## Crystals with the fcc structure: density, Debye temperature, density of states at the Fermi level and lattice parameter a

Below are density, Debye temperature, density of states at the Fermi level and lattice parameter a of 7 crystals with the fcc structure. None of the values is measured. They were computed in GPAW 26.7.0 with LDA.

```
crystal,density (g/cm³),elastic Debye temperature (K),DOS at the Fermi level (states/eV per atom),a (Å)
Au,19.383,154,0.3,4.072
Ag,11.184,244,0.3,4.001
Pd,12.488,302,2.3,3.840
Ir,23.204,455,0.9,3.803
Ru,12.842,577,1.0,3.739
Cu,9.617,388,0.3,3.527
Ni,9.725,535,1.6,3.422
```

Sorting by Debye temperature roughly reverses the order by lattice parameter a. The crystals with a higher Debye temperature mostly show a smaller lattice parameter a. Ir and Cu form an exception. Ir has a higher Debye temperature (455 K against 388 K). Its lattice parameter a is larger all the same (3.803 Å against 3.527 Å). At the top of the Debye temperature range is Ru, with 577 K. At the bottom is Au, with 154 K.